The table lists formation energy and band gap for 7 crystals of space group Cm that contain tellurium, calculated with PBEsol in Quantum ESPRESSO. Mean atomic masses are listed for reference. They follow from the formula alone.

<table>
<tr><th>crystal</th><th>formation energy (eV/atom)</th><th>band gap (eV)</th><th>mean atomic mass (u)</th></tr>
<tr><td>Ge3SnTe2Se2</td><td>-0.206</td><td>0.000</td><td>93.72</td></tr>
<tr><td>GeSn3TeSe3</td><td>-0.327</td><td>0.000</td><td>99.16</td></tr>
<tr><td>CdSnPbTeSe2</td><td>-0.403</td><td>0.000</td><td>120.64</td></tr>
<tr><td>Sn2Pb3Te4Se</td><td>-0.361</td><td>0.182</td><td>144.84</td></tr>
<tr><td>Ge3SnTe4</td><td>-0.139</td><td>0.242</td><td>105.88</td></tr>
<tr><td>Zn2CdHgTe4</td><td>-0.296</td><td>0.354</td><td>119.27</td></tr>
<tr><td>MgMnTe2</td><td>-0.376</td><td>1.290</td><td>83.61</td></tr>
</table>

A mean band gap of 0.045 eV holds for the 4 crystals that contain selenium, compared with 0.629 eV for the others. In this table, the band gap and the mean atomic mass are not related in any clear way. As usual for PBEsol, the calculated band gaps are likely smaller than the measured ones.